The following table gives calculated values of density of states near the Fermi level and substitution energy for 9 lithium-doped crystals that contain tin. All calculations used PBEsol and were run in VASP.

```
crystal     crystal structure                      defect  DOS within 0.4 eV of the Fermi level (states/eV per atom)  substitution energy (eV)
CuAg5Sn2                   Pm  Li-doped, cell of 32 atoms                                                      0.267                    −0.761
CdSnB4                   Pmmm  Li-doped, cell of 24 atoms                                                      0.253                    −1.726
Cu5AgSn2                 Amm2  Li-doped, cell of 32 atoms                                                      0.259                    −0.693
Cs4Au7Sn2                R-3m  Li-doped, cell of 26 atoms                                                      0.260                    −0.038
In2Ag9Sn                 P2/m  Li-doped, cell of 24 atoms                                                      0.287                    −0.697
SnC                      R-3m  Li-doped, cell of 28 atoms                                                      0.171                    −0.537
CuAuSn2                  P3m1  Li-doped, cell of 36 atoms                                                      0.326                    −0.358
Ni4CuAuSn2               R-3m  Li-doped, cell of 32 atoms                                                      0.505                    −0.602
InAg9AuSn                  Pm  Li-doped, cell of 24 atoms                                                      0.288                    −0.771
```

Within this set, the density of states near the Fermi level does not follow the substitution energy in any clear way.